**Results for crystals of space group Pmmm that contain antimony: lattice parameter b and formation energy**

Using UPET, the lattice parameter b and formation energy of 9 crystals of space group Pmmm that contain antimony were calculated with PET-OMAD-S. The results are tabulated below.

```json
[
  {"crystal": "CaZn2BiSb", "b (Å)": 5.47, "formation energy (eV/atom)": -0.0360},
  {"crystal": "Ag3AuPd3Sb", "b (Å)": 4.14, "formation energy (eV/atom)": -0.1873},
  {"crystal": "CaZn2SbN", "b (Å)": 4.92, "formation energy (eV/atom)": -0.3046},
  {"crystal": "CaZn2SbP", "b (Å)": 5.35, "formation energy (eV/atom)": -0.3875},
  {"crystal": "LiLaCdSb2", "b (Å)": 4.31, "formation energy (eV/atom)": -0.5832},
  {"crystal": "LiLaCdSbAs", "b (Å)": 6.60, "formation energy (eV/atom)": -0.6492},
  {"crystal": "Ba2AuSbSe4", "b (Å)": 5.93, "formation energy (eV/atom)": -0.8575},
  {"crystal": "Ba2AuSbS4", "b (Å)": 5.30, "formation energy (eV/atom)": -0.9361},
  {"crystal": "SrCaSbI", "b (Å)": 4.67, "formation energy (eV/atom)": -1.2862}
]
```

No clear relation between the formation energy and the lattice parameter b is seen in this table. The lattice parameter b ranges from 4.14 Å for Ag3AuPd3Sb to 6.60 Å for LiLaCdSbAs.